Computed maximum zone-centre phonon frequency without LO shift, volume per atom, shear modulus and bulk modulus for a set of crystals that contain copper

Calculations with PET-OMat-S in UPET 0.3.1 give the maximum zone-centre phonon frequency without LO shift, volume per atom, shear modulus and bulk modulus of the 14 crystals that contain copper listed below.

\begin{tabular}{lrrrrr}
\hline
crystal & structure & max. phonon at Γ, no LO shift (cm⁻¹) & volume per atom (Å³) & shear modulus (GPa) & bulk modulus (GPa) \\
\hline
Cu2IBr & R3m & 152.8 & 25.61 & 12 & 41 \\
ScCuSe2 & I-42d & 272.5 & 24.65 & 9 & 58 \\
Cu3Ag2BrCl4 & R3m & 250.1 & 22.84 & 9 & 40 \\
Cu2AuSn3 & P-3m1 & 212.6 & 20.81 & 25 & 75 \\
Cu6TeS5 & P3m1 & 323.2 & 18.71 & 12 & 76 \\
GaCuAg5Sn & Pmm2 & 158.8 & 17.70 & 16 & 79 \\
NaLaCu10 & P6/mmm & 275.4 & 15.20 & 37 & 92 \\
HfAlCu2 & P4mm & 277.7 & 15.07 & 46 & 124 \\
Al5Cu4Ag & C2/m & 368.3 & 14.79 & 52 & 101 \\
Al3CuPtRh3 & P4mm & 372.2 & 13.60 & 79 & 188 \\
Zn5CuO6 & P3m1 & 515.6 & 12.30 & 39 & 125 \\
NiCu7 & C2/m & 260.7 & 11.63 & 55 & 152 \\
Co5Cu3 & P-6m2 & 265.8 & 11.20 & 73 & 167 \\
Co2Cu & C2/m & 278.2 & 11.17 & 76 & 177 \\
\hline
\end{tabular}

The bulk modulus and the volume per atom tend to move in opposite directions: a higher bulk modulus usually comes with a smaller volume per atom. Compare Al3CuPtRh3 with NiCu7: a higher bulk modulus for Al3CuPtRh3 (188 GPa against 152 GPa) comes with a larger volume per atom (13.60 Å³ against 11.63 Å³). The volume per atom ranges from 11.17 Å³ for Co2Cu to 25.61 Å³ for Cu2IBr.